Calculations with PBEsol in CP2K supply the maximum atomic spin moment and gap between filled and empty levels of 14 point defects in crystals that contain germanium, and these values make up the table below. The structures on which these results rest had been relaxed with PBE beforehand.

```
crystal,crystal structure,defect,max. spin moment of an atom (μB),gap between filled and empty levels (eV)
Ru4Si3Ge,R3,"Co-doped, cell of 32 atoms",0.8,0.000
Si3Ge4Sn,Pmm2,"Si vacancy (site 2 of 2), cell of 31 atoms",0.0,0.000
SiGeSnN4,Pm,"Sn vacancy (site 1 of 2), cell of 27 atoms",0.9,0.000
Ge3N4,I-43d,"N vacancy, cell of 27 atoms",0.2,0.000
Mg2GeSnO6,R3,"In-doped, cell of 40 atoms",0.2,0.000
Si3Ge3N8,C2,"Al-doped, cell of 28 atoms",0.1,0.000
Ge3Sn3N8,P-6,"Sn vacancy, cell of 27 atoms",0.9,0.017
Zr3GeO8,I-42m,"Zr vacancy (4-fold site), cell of 23 atoms",0.8,0.052
Si5GeN8,I-4,"O-doped, cell of 28 atoms",0.7,0.230
SiGeN2O,P2_1,"Sb-doped, cell of 30 atoms",0.4,0.368
Li2GeTeO6,R3,"Te vacancy, cell of 39 atoms",0.8,0.399
HfGeO4,I4_1/a,"V-doped, cell of 24 atoms",1.1,0.488
SiGeO4,Cmmm,"Fe-doped, cell of 24 atoms",1.7,0.516
GeO2,P3_121,"N-doped, cell of 27 atoms",1.0,1.165
```

The mean gap between filled and empty levels is 0.427 eV among the 7 crystals that contain oxygen and 0.035 eV among the rest. A general tendency may be observed here: the larger the maximum atomic spin moment, the larger, as a rule, the gap between filled and empty levels. The tendency does not hold in every case. Compare the Sn vacancy in SiGeSnN4 and Sb-doped SiGeN2O: the former has the larger maximum atomic spin moment (0.9 μB against 0.4 μB), but its gap between filled and empty levels is smaller (0.000 eV against 0.368 eV).